Crystals of space group Pmmm that contain sulfur: lattice parameter b, volume per atom and density

For this table I ran the unnamed code with r2SCAN+rVV10 on 6 crystals of space group Pmmm that contain sulfur and took their lattice parameter b, volume per atom and density from the output.

| crystal | b (Å) | volume per atom (Å³) | density (g/cm³) |
|---|---|---|---|
| Cd4Se3S | 5.60 | 22.0 | 6.793 |
| Sn4Se3S | 5.94 | 26.2 | 5.901 |
| Pb2TeS | 6.29 | 30.2 | 7.884 |
| Pb4Se3S | 6.10 | 28.3 | 8.060 |
| Sn3Pb3Te5S | 6.35 | 31.7 | 7.186 |
| Pb6Te3SeS2 | 6.31 | 30.7 | 7.970 |

- The ranking by volume per atom and the ranking by lattice parameter b are identical for every crystal in the table.
- For the 3 crystals that contain tellurium I get a mean volume per atom of 30.9 Å³, against 25.5 Å³ for all the others.
- Sn3Pb3Te5S comes out on top in volume per atom at 31.7 Å³, while Cd4Se3S sits at the bottom with 22.0 Å³.